Calculated formation energy, minimum direct gap and volume per atom for crystals of two elements

This brief covers 10 crystals of two elements. The formation energy, minimum direct gap and volume per atom in the table come from my TM calculations in VASP 6.6.1. Mean atomic masses come from the chemical formulas and are not part of the computed results.

```json
[
  {"crystal": "YN", "structure": "rock salt", "formation energy (eV/atom)": -1.843, "minimum direct gap (eV)": 0.616, "volume per atom (Å³)": 14.59, "mean atomic mass (u)": 51.5},
  {"crystal": "SrO", "structure": "rock salt", "formation energy (eV/atom)": -2.834, "minimum direct gap (eV)": 3.233, "volume per atom (Å³)": 17.28, "mean atomic mass (u)": 51.8},
  {"crystal": "ZnS", "structure": "zinc blende", "formation energy (eV/atom)": -0.777, "minimum direct gap (eV)": 2.316, "volume per atom (Å³)": 19.33, "mean atomic mass (u)": 48.7},
  {"crystal": "SiGe3", "structure": "P3m1", "formation energy (eV/atom)": 0.025, "minimum direct gap (eV)": 0.230, "volume per atom (Å³)": 21.54, "mean atomic mass (u)": 61.5},
  {"crystal": "BP", "structure": "zinc blende", "formation energy (eV/atom)": -0.399, "minimum direct gap (eV)": 3.496, "volume per atom (Å³)": 11.47, "mean atomic mass (u)": 20.9},
  {"crystal": "ZnS", "structure": "P6_3mc", "formation energy (eV/atom)": -0.776, "minimum direct gap (eV)": 2.329, "volume per atom (Å³)": 19.33, "mean atomic mass (u)": 48.7},
  {"crystal": "BP", "structure": "R-3m", "formation energy (eV/atom)": -0.299, "minimum direct gap (eV)": 2.450, "volume per atom (Å³)": 11.51, "mean atomic mass (u)": 20.9},
  {"crystal": "In2O3", "structure": "R3m", "formation energy (eV/atom)": -1.636, "minimum direct gap (eV)": 0.932, "volume per atom (Å³)": 13.59, "mean atomic mass (u)": 55.5},
  {"crystal": "SiS2", "structure": "I-42d", "formation energy (eV/atom)": -0.746, "minimum direct gap (eV)": 3.095, "volume per atom (Å³)": 21.31, "mean atomic mass (u)": 30.7},
  {"crystal": "SrO", "structure": "P6_3/mmc", "formation energy (eV/atom)": -2.723, "minimum direct gap (eV)": 2.284, "volume per atom (Å³)": 20.43, "mean atomic mass (u)": 51.8}
]
```

Of all entries, BP (zinc blende) shows the largest minimum direct gap, 3.496 eV. At the other end is SiGe3, with 0.230 eV. I see a tendency for a higher mean atomic mass to go with a smaller minimum direct gap. It is not without exceptions. I note an exception in SrO (rock salt) and ZnS (zinc blende). The mean atomic mass is 51.8 u for SrO (rock salt) and 48.7 u for ZnS (zinc blende), and the minimum direct gap is 3.233 eV and 2.316 eV, so the minimum direct gap of SrO (rock salt) is larger. The mean atomic mass hardly differs between YN (51.5 u) and SrO (P6_3/mmc) (51.8 u), while the minimum direct gap does, at 0.616 eV against 2.284 eV.